**Crystals that contain platinum: calculated density and mean nearest-neighbour distance**

For 12 crystals that contain platinum, the density and mean nearest-neighbour distance were calculated with PBE in GPAW and are given in the table. The mean atomic mass follows from the chemical formula alone.

```
crystal	structure	density (g/cm³)	mean nearest-neighbour distance (Å)	mean atomic mass (u)
CePtSi2	Cmcm	8.569	2.602	97.84
Al6Co2Pt	P4/mmm	5.477	2.482	52.76
PtW3	Cu3Au type	19.577	2.818	186.65
Zn5Pt3	Pmm2	12.832	2.638	114.02
ZnPt3	Cu3Au type	17.825	2.778	162.66
GaInPt	half-Heusler	10.290	2.710	126.54
Al4CuPt3	R3	10.713	2.583	94.59
PtSi	P2_13	12.118	2.471	111.58
NaPt2	cubic Laves	12.607	2.834	137.72
AgPt	P3m1	15.297	2.814	151.48
BaPtGe	P2_13	8.375	2.727	135.01
Al3CuPt	P-3m1	7.109	2.493	67.91
```

Crystals with a higher mean atomic mass tend to have a higher density. The tendency does not hold for BaPtGe and Al4CuPt3. Although BaPtGe has a higher mean atomic mass, 135.01 u against 94.59 u, its density of 8.375 g/cm³ is lower than the 10.713 g/cm³ of Al4CuPt3. BaPtGe is less dense than Al4CuPt3 although its atoms are heavier. Density equals mean atomic mass over volume per atom. The volume per atom of BaPtGe is 26.769 Å³, compared with 14.662 Å³ for Al4CuPt3. This larger volume explains the lower density. GaInPt and PtSi also depart from the tendency. Although GaInPt has the higher mean atomic mass of the two (126.54 u against 111.58 u), its density of 10.290 g/cm³ is lower than the 12.118 g/cm³ found for PtSi. GaInPt and PtSi differ in both mean atomic mass and volume per atom. GaInPt has the heavier atoms. Its volume per atom, 20.421 Å³ against 15.291 Å³, is also larger. The volume difference is the larger effect, so GaInPt is the less dense crystal. The highest density in the table belongs to PtW3, at 19.577 g/cm³, and the lowest to Al6Co2Pt, at 5.477 g/cm³. The 3 crystals that contain aluminium have a mean density of 7.766 g/cm³. The others have a mean density of 13.054 g/cm³.